Calculated maximum shift of a host atom and maximum gap near the Fermi level for 10 germanium interstitials are tabulated here. Method: r2SCAN, program: VASP 6.6.1.

| crystal | crystal structure | defect | max. shift of a host atom (Å) | max. gap near the Fermi level (eV) |
|---|---|---|---|---|
| Ba2ZnGe2O7 | P-42_1m | Ge interstitial, cell of 25 atoms | 1.45 | 2.492 |
| Si3Ge3N8 | P31c | Ge interstitial, cell of 29 atoms | 0.31 | 2.042 |
| Si10GeSn | Cm | Ge interstitial, cell of 37 atoms | 0.15 | 0.543 |
| MgGeN2 | R3m | Ge interstitial, cell of 29 atoms | 1.61 | 1.389 |
| Si5Ge3 | Amm2 | Ge interstitial, cell of 33 atoms | 0.14 | 0.643 |
| Si5Ge | Imm2 | Ge interstitial, cell of 31 atoms | 0.17 | 0.722 |
| Si3Ge5 | P-43m | Ge interstitial, cell of 33 atoms | 0.14 | 0.528 |
| Cd4SiGeO8 | P2/m | Ge interstitial, cell of 29 atoms | 0.57 | 1.345 |
| SiGe | zinc blende | Ge interstitial, cell of 33 atoms | 1.41 | 0.416 |
| SiGe3O8 | C2 | Ge interstitial, cell of 25 atoms | 1.63 | 2.954 |

As a rule, though not without exceptions, a crystal with a larger maximum shift of a host atom also has a larger maximum gap near the Fermi level. The Ge interstitial in SiGe and the Ge interstitial in Si5Ge3 run against this: the Ge interstitial in SiGe has the larger maximum shift of a host atom (1.41 Å against 0.14 Å), yet its maximum gap near the Fermi level is smaller, 0.416 eV against 0.643 eV. Averaged over the 3 crystals that contain oxygen, the maximum shift of a host atom is 1.22 Å, against 0.56 Å for the remaining ones. A similar maximum shift of a host atom does not ensure a similar maximum gap near the Fermi level: the Ge interstitial in MgGeN2 and the Ge interstitial in SiGe3O8 have 1.61 Å and 1.63 Å, yet 1.389 eV and 2.954 eV.